**Computed formation energy and maximum atomic spin moment of crystals of space group C2/m**

Here we have 8 crystals of space group C2/m, and the table gives their formation energy and maximum atomic spin moment as we calculate them with PBEsol in SIESTA.

| crystal | formation energy (eV/atom) | max. spin moment of an atom (μB) |
|---|---|---|
| MnGa2FeF10 | −2.511 | 4.6 |
| InCo2 | 0.246 | 1.6 |
| NaVO2 | −2.246 | 1.4 |
| NbV3O8 | −2.682 | 1.2 |
| Ti3VO8 | −3.014 | 0.8 |
| Ni3Pd2 | 0.051 | 0.8 |
| Mg2CuHg3O6 | −1.170 | 0.6 |
| Co2NiSn2S2 | −0.417 | 0.2 |

The formation energy runs from −3.014 eV/atom for Ti3VO8 up to 0.246 eV/atom for InCo2. If we plot formation energy against maximum atomic spin moment for these crystals, we get no clear pattern. Group the 3 crystals that contain vanadium together, and their mean formation energy comes to −2.647 eV/atom. The rest come to −0.760 eV/atom. A calculation like this does not settle whether all these crystals can be made. Some of them exist only on paper.